This table gives effective electron mass, effective hole mass, mean nearest-neighbour distance and band gap for 13 crystals of space group Cm. The values are not measured. They were calculated with PBEsol, using VASP 6.6.1. Band gaps calculated with PBEsol are usually smaller than measured ones.

| crystal | electron mass (mₑ) | hole mass (mₑ) | mean nearest-neighbour distance (Å) | band gap (eV) |
|---|---|---|---|---|
| MgZn2GeO4 | 0.81 | 1.013 | 1.9394 | 1.59 |
| YAl3PN3 | 0.34 | 0.405 | 1.9774 | 1.17 |
| ScAlIn2O6 | 0.30 | 3.280 | 1.9815 | 2.20 |
| Sc2AlBiO6 | 1.06 | 1.206 | 2.0190 | 1.79 |
| Nb2SnPb3O9 | 0.96 | 1.854 | 2.0554 | 1.16 |
| Al2Ga3InAs4N2 | 0.07 | 0.478 | 2.1295 | 0.72 |
| La3ScO6 | 2.73 | 1.918 | 2.2178 | 3.53 |
| YSc5InN7 | 0.30 | 0.464 | 2.2291 | 0.35 |
| GaIn4BP6 | 0.14 | 0.133 | 2.3271 | 0.41 |
| Mg2Zn4Te3S3 | 0.18 | 0.320 | 2.4345 | 0.66 |
| Al2GaIn2SbAs4 | 0.03 | 0.077 | 2.5078 | 0.36 |
| Cd6Te4SeS | 0.06 | 0.159 | 2.6768 | 0.51 |
| MgCd2HgTe4 | 0.06 | 0.156 | 2.8003 | 0.64 |

When the crystals are compared by mean nearest-neighbour distance, those with a larger mean nearest-neighbour distance mostly have a smaller effective electron mass. The tendency does not hold for La3ScO6 and YAl3PN3. For La3ScO6, the mean nearest-neighbour distance is 2.2178 Å and the effective electron mass is 2.73 mₑ. For YAl3PN3, they are 1.9774 Å and 0.34 mₑ. So La3ScO6 has the larger mean nearest-neighbour distance but the larger effective electron mass. MgCd2HgTe4 has the largest mean nearest-neighbour distance, 2.8003 Å. MgZn2GeO4 has the smallest, 1.9394 Å. The mean nearest-neighbour distance of La3ScO6 is 2.2178 Å and that of YSc5InN7 is 2.2291 Å, almost the same. Their effective electron masses, 2.73 mₑ and 0.30 mₑ, differ clearly.